The table below lists the net spin moment per atom and volume per atom of 11 crystals of two elements. All values were calculated with PBEsol in SIESTA.

\begin{tabular}{lrrr}
\hline
crystal & structure & net moment per atom (μB) & volume per atom (Å³) \\
\hline
Fe3N & P6\_322 & 1.51 & 9.755 \\
CoNi5 & C2/m & 0.81 & 10.409 \\
CoNi3 & R-3m & 0.87 & 10.411 \\
FeCo3 & Pmm2 & 1.77 & 10.604 \\
FeNi3 & Pmmm & 1.12 & 10.619 \\
Mn3Ge & Pm-3n & 0.64 & 11.351 \\
MnNi & CsCl type & 2.16 & 11.836 \\
Fe3Pt & Cu3Au type & 2.09 & 12.485 \\
CoAg & CsCl type & 0.84 & 13.821 \\
FeSe & NiAs type & 1.26 & 15.795 \\
TiAu & CsCl type & 0.37 & 16.634 \\
\hline
\end{tabular}

The volume per atom ranges from 9.755 Å³ for Fe3N to 16.634 Å³ for TiAu. The values in the table do not show any clear tendency linking the net spin moment per atom with the volume per atom. Taken together, the 4 crystals in the table that contain nickel have a mean volume per atom of 10.819 Å³. For the other crystals, the mean is 12.921 Å³.